This section reports the band gap and mean nearest-neighbour distance of 13 crystals that contain sulfur. The values were calculated with VASP, using r2SCAN.

```
crystal     structure  band gap (eV)  mean nearest-neighbour distance (Å)
PtS            P4_2/m          0.399                               2.3256
Zn8Se5S3          R3m          1.938                               2.3865
Hg7Te5SeS          Cm          0.000                               2.7317
Cd3SeS2          C2/m          0.351                               2.7216
ScAgTeS          Pmm2          0.228                               2.5766
Sn6Te2SeS3       C2/m          0.000                               2.8607
Bi2SbS3         P-3m1          0.000                               2.9205
Sn3PbSe3S      P4/mmm          0.000                               3.0009
NbCuS3           C2/m          0.244                               2.2168
Al4SeS3            Pm          2.030                               2.3149
ThSbS          P4/nmm          0.000                               2.8980
NaTaSO2        P4/mmm          1.701                               2.2288
MgCd5S6          P31m          1.974                               2.5041
```

For the subset of 3 crystals that contain tellurium, the average band gap amounts to 0.076 eV, whereas the other crystals average 0.864 eV. In general, the mean nearest-neighbour distance is smaller where the band gap is larger. A counterexample is MgCd5S6, whose band gap (1.974 eV) is larger than that of NbCuS3 (0.244 eV) but whose mean nearest-neighbour distance (2.5041 Å) is larger than the value for NbCuS3 (2.2168 Å).